Each row gives the mean nearest-neighbour distance, formation energy and minimum direct gap of one of 12 crystals that contain selenium, as calculated with revPBE in SIESTA.

| crystal | mean nearest-neighbour distance (Å) | formation energy (eV/atom) | minimum direct gap (eV) |
|---|---|---|---|
| Mg2ZnCdSe4 (Pm) | 2.577 | -0.9727 | 1.703 |
| Mg3Cd2Te3Se2 (Cm) | 2.715 | -0.8133 | 1.448 |
| Pb2SeS (Pmm2) | 3.029 | -0.5950 | 0.721 |
| Ge3TeSeS (Imm2) | 2.696 | -0.1993 | 0.213 |
| Mg2Cd2TeSe3 (Cm) | 2.693 | -0.8780 | 1.103 |
| CaCdSeS (Pmm2) | 2.691 | -1.2543 | 1.874 |
| Mg2Zn2TeSe3 (Cm) | 2.596 | -0.8607 | 1.463 |
| Zn2SeS (P-6m2) | 2.626 | -0.5396 | 0.952 |
| MgCdSeS (Pmm2) | 2.571 | -0.9857 | 1.661 |
| In4TeSe2S (Cm) | 2.848 | -0.4587 | 0.325 |
| Ga4TeSe2S (Cm) | 2.600 | -0.4574 | 0.832 |
| Ge2Sn2Te3Se (Cm) | 2.900 | -0.2287 | 0.645 |

On the whole, as mean nearest-neighbour distance rises, minimum direct gap falls, with some departures. Mg3Cd2Te3Se2 and Ga4TeSe2S do not fit. The mean nearest-neighbour distance is larger for Mg3Cd2Te3Se2 (2.715 Å against 2.600 Å), while the minimum direct gap of Mg3Cd2Te3Se2 is larger (1.448 eV against 0.832 eV). The largest mean nearest-neighbour distance in the table belongs to Pb2SeS (3.029 Å), the smallest to MgCdSeS (2.571 Å).